Calculated static permittivity, birefringence, Poisson's ratio and elastic constant C44 of crystals that contain lithium

The table lists the static permittivity, birefringence, Poisson's ratio and elastic constant C44 of 10 crystals that contain lithium. All values were calculated with PBEsol in VASP.

| crystal | structure | static relative permittivity | birefringence, extraordinary less ordinary index | Poisson's ratio | C44 (GPa) |
|---|---|---|---|---|---|
| Li2TaSbO6 | R3 | 23.27 | 0.0509 | 0.2056 | 124 |
| Li2TaPO6 | R3 | 27.64 | 0.0369 | 0.2057 | 159 |
| LiAlGeO4 | I-4 | 5.93 | 0.0286 | 0.2613 | 56 |
| LiMg2AlSe4 | I-42m | 7.34 | 0.0267 | 0.3372 | 24 |
| LiLuO2 | I4_1/amd | 18.80 | 0.0205 | 0.2562 | 72 |
| CaLiH3 | cubic perovskite | 22.17 | 0.0000 | 0.0946 | 52 |
| KLiSe | P4/nmm | 8.34 | -0.0520 | 0.2433 | 14 |
| CsLiSe | P4/nmm | 9.15 | -0.0760 | 0.2400 | 11 |
| KLiTe | P4/nmm | 8.45 | -0.0812 | 0.2506 | 11 |
| Li2CuBr3 | P-3m1 | 21.81 | -0.0848 | 0.3267 | 13 |

Sorted by Poisson's ratio, the table starts with CaLiH3 at 0.0946. It ends with LiMg2AlSe4 at 0.3372. In most pairs of crystals, the one with the higher static permittivity has the lower Poisson's ratio. An exception appears with Li2CuBr3 and KLiSe. With 21.81, Li2CuBr3 has the higher static permittivity, while KLiSe has 8.34. The Poisson's ratio of Li2CuBr3, 0.3267, is higher than the 0.2433 of KLiSe.